### Values of work function and density of states near the Fermi level for films with (111) faces

For 6 films with (111) faces, the table gives the work function and density of states near the Fermi level, all calculated in PySCF 2.15.1 at the LDA level. For the structures, we relied on a prior relaxation with PBEsol.

| crystal | crystal structure | film | work function (eV) | DOS within 0.2 eV of the Fermi level (states/eV per atom) |
|---|---|---|---|---|
| Ta(111) | – | 13 Å, Ta at the surface | 4.279 | 1.234 |
| Fe3Ge(111) | Cu3Au type | 8.3 Å | 4.967 | 0.706 |
| Pt(111) | fcc | 9.0 Å | 6.063 | 1.826 |
| Li3As(111) | Cu3Au type | 6.8 Å | 3.995 | 0.388 |
| Ni(111) | fcc | 10.0 Å | 5.333 | 1.738 |
| Ta6Au(111) | – | 13 Å, Au at the surface | 5.001 | 1.151 |

Pt(111) comes out on top for density of states near the Fermi level with 1.826 states/eV per atom, while Li3As(111) sits at the bottom with 0.388 states/eV per atom. On the whole, a higher density of states near the Fermi level goes along with a larger work function in this table. Not every pair fits. The density of states near the Fermi level of Ta(111) is higher than that of Fe3Ge(111) (1.234 states/eV per atom against 0.706 states/eV per atom), and still the work function of Ta(111) is smaller (4.279 eV against 4.967 eV).